For 6 crystals of space group Cmme that contain molybdenum we calculated density of states near the Fermi level and lattice parameter a with r2SCAN, using VASP 6.6.1, and collected the results in the table.

| crystal | DOS within 0.2 eV of the Fermi level (states/eV per atom) | a (Å) |
|---|---|---|
| WMo | 0.488 | 3.16 |
| AlMo | 0.611 | 3.19 |
| NbMo | 0.634 | 3.21 |
| W2Mo | 0.464 | 3.17 |
| AgMo | 0.549 | 3.19 |
| TiMo | 1.303 | 3.16 |

Knowing the lattice parameter a of a crystal in this table tells little about its density of states near the Fermi level.